## Results for crystals of three elements: maximum atomic spin moments

The table lists the maximum atomic spin moments of 16 crystals of three elements, as calculated with LDA in FLEUR MaX-R8.1. All calculations use crystal structures that had previously been relaxed with PBE. The mean atomic mass is not a result of the calculations, but follows directly from the formula.

| crystal | structure | max. spin moment of an atom (μB) | mean atomic mass (u) |
|---|---|---|---|
| Hf3Ti2Ta3 | Pmmm | 0.000 | 146.76 |
| Pr2Ni2I | P6_3/mmc | 2.189 | 105.22 |
| Mn2ZnTe4 | spinel | 3.699 | 97.95 |
| Ta4Co7Ge6 | Im-3m | 0.328 | 92.48 |
| Mn3CoTe4 | P-3m1 | 3.502 | 91.77 |
| Co3Ni2Pd5 | Cmmm | 1.917 | 82.63 |
| CeFeSi | P4/nmm | 0.000 | 74.68 |
| CoNiRu | I4mm | 0.849 | 72.90 |
| PrClO | P4/nmm | 1.948 | 64.12 |
| CrBiO3 | P4mm | 2.436 | 61.79 |
| TiCoCu2 | Pmmm | 0.332 | 58.47 |
| Fe6SiGe | P4/mmm | 2.050 | 54.47 |
| Zr2Co21B6 | Fm-3m | 1.517 | 51.20 |
| NdMn6Si6 | P6/mmm | 2.999 | 49.41 |
| PrTiO3 | R-3c | 2.201 | 47.35 |
| MnCoO3 | R-3 | 2.537 | 32.37 |

No clear connection between the maximum atomic spin moment and the mean atomic mass can be seen among these crystals. For Pr2Ni2I and PrTiO3, the maximum atomic spin moment is nearly equal (2.189 μB and 2.201 μB), while the mean atomic mass differs markedly (105.22 u and 47.35 u).